## Calculated density of states near the Fermi level and work function of films with (100) faces

Listed here are density of states near the Fermi level and work function for 8 films with (100) faces. The values were obtained from calculations with vdW-DF-C09 in SIESTA. The geometries used here were obtained from an earlier relaxation with r2SCAN.

| crystal | crystal structure | film | DOS within 0.2 eV of the Fermi level (states/eV per atom) | work function (eV) |
|---|---|---|---|---|
| Ti2Cu(100) | I4/mmm | 4.3 Å | 1.6 | 3.2 |
| Al4RuMo(100) | Cmmm | 9.0 Å | 0.9 | 4.3 |
| TiSi(100) | Pnma | 6.5 Å | 0.6 | 2.8 |
| AlNi(100) | C2/m | 16.0 Å | 0.6 | 4.3 |
| VWN2(100) | Imm2 | 9.8 Å | 0.5 | 4.3 |
| LaRhGe3(100) | I4mm | 6.6 Å | 0.4 | 3.9 |
| ZnGaCuIr(100) | I-4m2 | 9.5 Å | 0.3 | 4.4 |
| CoNi2Si6(100) | Immm | 7.6 Å | 0.3 | 4.9 |

The work function ranges from 2.8 eV for TiSi(100) to 4.9 eV for CoNi2Si6(100). Where the density of states near the Fermi level is higher, the work function is usually smaller. An exception is seen for Al4RuMo(100) and LaRhGe3(100): Al4RuMo(100) has the higher density of states near the Fermi level of the two (0.9 states/eV per atom against 0.4 states/eV per atom), yet its work function is larger (4.3 eV against 3.9 eV).